A table of density of states near the Fermi level and Poisson's ratio for crystals that contain niobium

The table below lists the density of states near the Fermi level and Poisson's ratio of 10 crystals that contain niobium, all calculated with PBEsol in the unnamed plane-wave code.

```
crystal    structure  DOS within 0.2 eV of the Fermi level (states/eV per atom)  Poisson's ratio
TaNbCN         P-6m2                                                      0.495            0.252
NbRu3Si2      P4/mmm                                                      0.535            0.334
TaNbMo2       P4/mmm                                                      0.606            0.334
TiNbSi4         Amm2                                                      0.416            0.230
Hf2TaNbC4     P4/mmm                                                      0.286            0.201
HfNb2VN4       P-6m2                                                      0.256            0.256
TaNb2VC4       I-4m2                                                      0.432            0.228
Nb3Sb          Pm-3n                                                      0.593            0.294
Nb4WC2N3       P-6m2                                                      0.346            0.243
NbIr2Mo5       P-4m2                                                      1.134            0.323
```

On the whole, crystals with a higher density of states near the Fermi level also tend to have a higher Poisson's ratio, although the trend is not without exceptions. TaNb2VC4 and HfNb2VN4 run against this tendency. Although the density of states near the Fermi level of TaNb2VC4 is higher, 0.432 states/eV per atom as against 0.256 states/eV per atom, its Poisson's ratio (0.228) is lower than that of HfNb2VN4 (0.256). The density of states near the Fermi level is highest for NbIr2Mo5 (1.134 states/eV per atom) and lowest for HfNb2VN4 (0.256 states/eV per atom).